Calculated formation energy and density of states near the Fermi level of crystals that contain zirconium

Calculations with VASP at the PBE level have now been completed for 6 crystals that contain zirconium, and the table gives their formation energy and density of states near the Fermi level. Mean atomic masses were taken from the formulas, not from the calculations.

<table>
<tr><th>crystal</th><th>structure</th><th>formation energy (eV/atom)</th><th>mean atomic mass (u)</th><th>DOS within 0.2 eV of the Fermi level (states/eV per atom)</th></tr>
<tr><td>ZrSi3Ge2C2</td><td>Pm</td><td>−0.020</td><td>43.10</td><td>0.3</td></tr>
<tr><td>Zr3Ti2N5</td><td>R-3m</td><td>−1.707</td><td>43.94</td><td>0.4</td></tr>
<tr><td>ZrGa2</td><td>Fddd</td><td>−0.327</td><td>76.89</td><td>0.8</td></tr>
<tr><td>ZrHf2C3</td><td>Immm</td><td>−0.981</td><td>80.71</td><td>0.1</td></tr>
<tr><td>ZrMoGe2</td><td>R-3m</td><td>−0.164</td><td>83.11</td><td>0.7</td></tr>
<tr><td>ZrPtAs2Cl2</td><td>P2/m</td><td>−0.455</td><td>84.51</td><td>0.4</td></tr>
</table>

As far as this table goes, knowing the density of states near the Fermi level says little about the mean atomic mass. Among these crystals, ZrGa2 has the highest density of states near the Fermi level (0.8 states/eV per atom) and ZrHf2C3 the lowest (0.1 states/eV per atom).